**Computed elastic constant C12, Young's modulus, transverse speed of sound and mean nearest-neighbour distance for crystals of space group P-4m2**

This brief records the elastic constant C12, Young's modulus, transverse speed of sound and mean nearest-neighbour distance calculated for 17 crystals of space group P-4m2. All values came from MACE-MPA-0+D3(BJ) calculations run in MACE. These calculations did not show whether all of these crystals can be made, and some exist only on paper.

```
crystal        C12 (GPa)  Young's modulus (GPa)  transverse speed of sound (km/s)  mean nearest-neighbour distance (Å)
Al3BP2N2            58.5                    183                               4.9                                1.945
Al2GaInN4           48.9                    233                               4.2                                1.937
GaAlP2              43.1                    110                               3.6                                2.359
Al2GaInP4           41.1                    105                               3.4                                2.391
Hf4Ti2SiGeO16       93.9                    182                               3.1                                1.812
GaAlAs2             38.1                     93                               2.8                                2.453
YAlN2               94.1                     73                               2.4                                2.025
GaAlSb2             26.4                     68                               2.3                                2.654
GaIn3As2P2          31.9                     69                               2.3                                2.534
Al2GaInSb4          25.7                     61                               2.2                                2.679
GaInAs2             25.1                     64                               2.1                                2.528
InAlSb2             25.9                     54                               2.0                                2.705
GaIn3Sb2As2         24.9                     54                               1.9                                2.663
In2SbP              33.8                     50                               1.9                                2.648
LiInSe2             17.5                     39                               1.8                                2.516
AlTlSb2             31.6                     45                               1.7                                2.727
GaIn3Bi2As2         30.2                     42                               1.6                                2.695
```

Crystals with a higher transverse speed of sound mostly had a higher Young's modulus as well. An exception appeared between Al3BP2N2 and Al2GaInN4. The transverse speed of sound was 4.9 km/s for Al3BP2N2 and 4.2 km/s for Al2GaInN4, but the Young's modulus was 183 GPa and 233 GPa, so the Young's modulus of Al3BP2N2 was lower. Down one group of the periodic table, the transverse speed of sound fell steadily: GaAlP2 3.6 km/s, GaAlAs2 2.8 km/s, GaAlSb2 2.3 km/s.